# Calculated maximum atomic spin moment and density of states near the Fermi level of point defects in crystals that contain manganese

The table lists the maximum atomic spin moment and density of states near the Fermi level of 11 point defects in crystals that contain manganese. All values were calculated with PBE in SIESTA 5.4.2.

| crystal | crystal structure | defect | max. spin moment of an atom (μB) | DOS within 0.4 eV of the Fermi level (states/eV per atom) |
|---|---|---|---|---|
| MnZn5O6 | P3m1 | 20% Ga | 4.57 | 0.09 |
| MnCu2SnS4 | I-42m | 25% Br | 4.09 | 0.27 |
| MnNi6O8 | Fm-3m | Mn-on-Ni antisite, cell of 30 atoms | 4.08 | 0.46 |
| MnInNi2 | Heusler | Ni vacancy, cell of 31 atoms | 3.82 | 0.64 |
| MnNi2Sb | Heusler | 25% Li | 3.75 | 0.44 |
| MnFe2Pt | Pmm2 | 25% Pb | 3.31 | 0.96 |
| TiMnP2 | P-3m1 | 25% Se | 2.97 | 0.68 |
| MnNiGe | P6_3/mmc | 16.7% Al, −2% biaxial strain in the (0001) plane | 2.94 | 0.67 |
| Mn2P | P-62m | 16.7% B | 2.70 | 0.80 |
| MnCoSb4 | P2/m | Fe-doped, cell of 24 atoms | 2.45 | 0.55 |
| LaMnSi | P4/nmm | Mn vacancy, cell of 23 atoms | 2.34 | 0.89 |

In most cases, a larger maximum atomic spin moment goes with a lower density of states near the Fermi level. MnFe2Pt with 25% Pb does not fit the pattern when set beside Fe-doped MnCoSb4. Its maximum atomic spin moment is larger (3.31 μB against 2.45 μB). Its density of states near the Fermi level is higher (0.96 states/eV per atom against 0.55 states/eV per atom). Of all crystals in the table, MnFe2Pt with 25% Pb has the highest density of states near the Fermi level, at 0.96 states/eV per atom. The lowest density of states near the Fermi level belongs to MnZn5O6 with 20% Ga, at 0.09 states/eV per atom.